Here are 10 crystals of space group P6_3/mmc with their mean nearest-neighbour distance, density and maximum zone-centre phonon frequency without LO shift. Every value comes from a PBEsol calculation in VASP 6.6.1.

| crystal | mean nearest-neighbour distance (Å) | density (g/cm³) | max. phonon at Γ, no LO shift (cm⁻¹) |
|---|---|---|---|
| SrGaSn | 2.919 | 5.6 | 196.88 |
| TiAg3 | 2.840 | 9.3 | 208.81 |
| CaAgAs | 2.767 | 5.7 | 230.17 |
| Li2Sn | 2.759 | 4.0 | 362.10 |
| TiGe | 2.501 | 4.8 | 332.07 |
| LiAlS2 | 2.291 | 2.1 | 659.95 |
| CuInS2 | 2.235 | 4.5 | 445.22 |
| KLiO2 | 2.036 | 2.5 | 789.36 |
| AlInO2 | 2.013 | 6.1 | 664.03 |
| LiBC | 1.838 | 2.2 | 1181.29 |

As the maximum zone-centre phonon frequency without LO shift goes up, the mean nearest-neighbour distance mostly goes down. Li2Sn breaks this: its maximum zone-centre phonon frequency without LO shift is higher than that of TiGe, 362.10 cm⁻¹ against 332.07 cm⁻¹, yet its mean nearest-neighbour distance is larger, 2.759 Å against 2.501 Å.